Calculated minimum direct gap, mean nearest-neighbour distance and effective electron mass of crystals of space group P2/m that contain oxygen

This table contains minimum direct gap, mean nearest-neighbour distance and effective electron mass of 9 crystals of space group P2/m that contain oxygen. The values come from PBEsol calculations run in VASP 6.6.1. The mean atomic mass follows directly from the composition and is not a calculation result.

| crystal | minimum direct gap (eV) | mean nearest-neighbour distance (Å) | mean atomic mass (u) | electron mass (mₑ) |
|---|---|---|---|---|
| GaInAg2O4 | 0.4 | 2.041 | 58 | 0.31 |
| GaIn3Cu4O8 | 0.4 | 1.903 | 50 | 0.47 |
| NaCu7O4 | 0.7 | 1.859 | 44 | 1.88 |
| HfCd4SnO8 | 0.9 | 2.131 | 62 | 0.18 |
| HfCd4SiO8 | 1.2 | 2.034 | 56 | 0.21 |
| HfGe4SnO8 | 1.6 | 1.997 | 51 | 0.59 |
| Hf2SiGeO8 | 1.7 | 1.891 | 49 | 0.44 |
| HfSiGe2O8 | 1.8 | 1.871 | 40 | 0.38 |
| Li2GaInO4 | 2.8 | 2.086 | 33 | 0.35 |

Where the effective electron mass is larger, the mean nearest-neighbour distance is usually smaller. HfGe4SnO8 and HfSiGe2O8 do not follow this tendency. HfGe4SnO8 has the larger effective electron mass (0.59 mₑ against 0.38 mₑ), but its mean nearest-neighbour distance is larger (1.997 Å against 1.871 Å). The mean nearest-neighbour distance ranges from 1.859 Å for NaCu7O4 to 2.131 Å for HfCd4SnO8. Some of these crystals exist only on paper, and calculations of this kind cannot show whether all of them can be made.